## Data for crystals of space group Pmm2 that contain nitrogen: calculated transverse speed of sound and minimum optical phonon frequency

The following data cover 6 crystals of space group Pmm2 that contain nitrogen. For each, the table gives the transverse speed of sound and minimum optical phonon frequency, calculated with PET-OMat-S in UPET 0.3.1.

```
crystal     transverse speed of sound (km/s)  min. optical phonon at Γ (cm⁻¹)
TaNb3As2N2                               3.6                               76
HfTa2NbN4                                4.0                              137
TiTa2NbN4                                4.4                              180
VWN2                                     4.2                              204
VMoN2                                    5.1                              224
VCrN2                                    6.1                              277
```

The minimum optical phonon frequency and the transverse speed of sound tend to go together here. Where the minimum optical phonon frequency is higher, the transverse speed of sound is mostly higher as well. VWN2 and TiTa2NbN4 show an exception. The minimum optical phonon frequency is higher for VWN2 (204 cm⁻¹, against 180 cm⁻¹ for TiTa2NbN4), yet the transverse speed of sound of VWN2 is lower: 4.2 km/s against 4.4 km/s. Of the crystals listed, VCrN2 has the highest minimum optical phonon frequency, at 277 cm⁻¹, and TaNb3As2N2 has the lowest minimum optical phonon frequency, at 76 cm⁻¹. Whether all of these crystals can be prepared is not something these calculations can answer. Some are known only from calculations.